Computed surface energy and mean nearest-neighbour distance for films with (0001) faces that contain tin

Calculated values of surface energy and mean nearest-neighbour distance for 8 films with (0001) faces that contain tin are given below. All runs used PET-MAD-S 1.6 in UPET 0.3.1.

| crystal | crystal structure | film | surface energy (J/m²) | mean nearest-neighbour distance (Å) |
|---|---|---|---|---|
| Sn3N4(0001) | P6_3/m | 5.2 Å | 1.73 | 2.00 |
| HfSn2(0001) | P6_222 | 10.1 Å | 1.31 | 2.97 |
| Mg2PtSn(0001) | P6_3/mmc | 12.6 Å | 1.08 | 2.73 |
| Ti3Sn(0001) | P6_3/mmc | 4.7 Å | 1.66 | 2.77 |
| Cu3Sn(0001) | P6_3/mmc | 8.5 Å | 1.08 | 2.60 |
| Ni3Sn(0001) | P6_3/mmc | 4.3 Å | 1.57 | 2.47 |
| Ag3Sn(0001) | P6_3/mmc | 7.1 Å | 0.72 | 2.95 |
| SnO2(0001) | P3_121 | 8.3 Å | 0.57 | 1.95 |

The surface energy ranged from 0.57 J/m² for SnO2(0001) up to 1.73 J/m² for Sn3N4(0001). No clear relation between the surface energy and the mean nearest-neighbour distance was seen in this table.